Values of density and minimum optical phonon frequency are given for 6 crystals that contain selenium. All were obtained from LAK calculations performed with VASP.

```
crystal           structure  density (g/cm³)  min. optical phonon at Γ (cm⁻¹)
Rb2Se          antifluorite            3.169                             78.2
Mg3Ag2Se4             P-43m            4.242                            −48.5
BeSeO4                  I-4            3.272                            180.7
SrHfSe3    cubic perovskite            5.826                            −68.5
Cd2SeS                P-4m2            4.901                             71.9
Cd2TeSe                P3m1            5.285                            −46.0
```

Of the crystals listed, BeSeO4 has the highest minimum optical phonon frequency (180.7 cm⁻¹) and SrHfSe3 the lowest (−68.5 cm⁻¹). Crystals with a higher density generally have a lower minimum optical phonon frequency. Contrary to this tendency, the minimum optical phonon frequency of BeSeO4 (180.7 cm⁻¹) is higher than that of Rb2Se (78.2 cm⁻¹), even though the density of BeSeO4 (3.272 g/cm³) is higher than that of Rb2Se (3.169 g/cm³).

By convention, the table reports imaginary phonon frequencies with a negative sign. Any such frequency means that the structure is unstable in the form considered.